The lattice parameter c, lattice parameter b and Fermi velocity of 9 crystals of space group Pmmm that contain germanium are listed in the table below. All values were calculated at the r2SCAN level with VASP.

| crystal | c (Å) | b (Å) | mean Fermi velocity (×10⁵ m/s) |
|---|---|---|---|
| ZrTiSiGe | 4.7488 | 3.8026 | 3.85 |
| ZrTaSiGe | 4.8590 | 3.8111 | 6.25 |
| V2SiGe | 4.3531 | 3.7381 | 4.46 |
| W2SiGe | 4.6061 | 3.9890 | 6.70 |
| Hf2SiGe | 4.9579 | 3.8945 | 5.31 |
| ZrMoSiGe | 4.6924 | 4.0014 | 5.87 |
| ZrNbSiGe | 4.8558 | 3.8257 | 5.59 |
| TiVGe2 | 4.5582 | 3.7450 | 3.96 |
| Zr2SiGe | 5.0314 | 3.9505 | 4.77 |

Crystals with a higher Fermi velocity tend to have a larger lattice parameter b as well. A deviation is observed for ZrTaSiGe compared with Zr2SiGe. Its Fermi velocity is higher (6.25 ×10⁵ m/s against 4.77 ×10⁵ m/s), but its lattice parameter b (3.8111 Å) is smaller than that of Zr2SiGe (3.9505 Å). Of all entries, W2SiGe shows the highest Fermi velocity (6.70 ×10⁵ m/s) and ZrTiSiGe the lowest (3.85 ×10⁵ m/s).